## Results for crystals of the CdI2 type: mean nearest-neighbour distance, minimum direct gap and lattice parameter c

Below are 13 crystals of the CdI2 type. Their mean nearest-neighbour distance, minimum direct gap and lattice parameter c come from rev-vdW-DF2 calculations run in VASP 6.6.1.

| crystal | mean nearest-neighbour distance (Å) | minimum direct gap (eV) | c (Å) |
|---|---|---|---|
| PtO2 | 2.05 | 1.85 | 4.079 |
| NiO2 | 1.88 | 0.96 | 4.311 |
| SnO2 | 2.12 | 1.72 | 4.536 |
| SiO2 | 1.80 | 6.22 | 4.540 |
| GeO2 | 1.95 | 2.73 | 4.561 |
| HfO2 | 2.10 | 4.89 | 4.614 |
| BeCl2 | 2.26 | 6.24 | 5.660 |
| SiSe2 | 2.49 | 1.06 | 6.110 |
| MgBr2 | 2.68 | 4.18 | 6.254 |
| PbBr2 | 3.06 | 2.39 | 6.279 |
| SnBr2 | 3.01 | 1.90 | 6.304 |
| GeI2 | 3.02 | 1.93 | 6.871 |
| PbI2 | 3.25 | 2.12 | 7.025 |

The minimum direct gaps do not follow the lattice parameters c in any clear way in these data. The minimum direct gap is largest for BeCl2 (6.24 eV) and smallest for NiO2 (0.96 eV). The lattice parameter c is almost equal for SnO2 (4.536 Å) and SiO2 (4.540 Å), but the minimum direct gap is 1.72 eV for the first and 6.22 eV for the second.